For 11 crystals of two elements we calculated the mean nearest-neighbour distance, formation energy and density with LDA, using SIESTA 5.4.2, and collected the results in the table below.

```
crystal    structure  mean nearest-neighbour distance (Å)  formation energy (eV/atom)  density (g/cm³)
SiGe           P-6m2                                 2.38                        0.02             3.96
WS3           P6/mmm                                 2.31                       -0.23             4.33
TlH3       ReO3 type                                 1.94                        0.35             5.92
Al2Pb      CdI2 type                                 2.92                        0.24             6.67
TiCu          P4/nmm                                 2.53                       -0.15             6.95
HgSe     zinc blende                                 2.64                       -0.23             8.19
Pd3Si2         P-3m1                                 2.45                       -0.50             8.58
PtS2            Pa-3                                 2.39                       -0.35             8.81
TaTe2      CdI2 type                                 2.77                       -0.27             9.48
PtSb2          P-3m1                                 2.68                       -0.26            10.57
HfO2        fluorite                                 2.16                       -3.98            11.25
```

As a rule, the formation energy is lower where the density is higher. This is a tendency, not a strict law. Compare PtSb2 with Pd3Si2. Although PtSb2 has the higher density (10.57 g/cm³, against 8.58 g/cm³), its formation energy of -0.26 eV/atom is higher than the -0.50 eV/atom of Pd3Si2. The formation energy ranges from -3.98 eV/atom for HfO2 to 0.35 eV/atom for TlH3.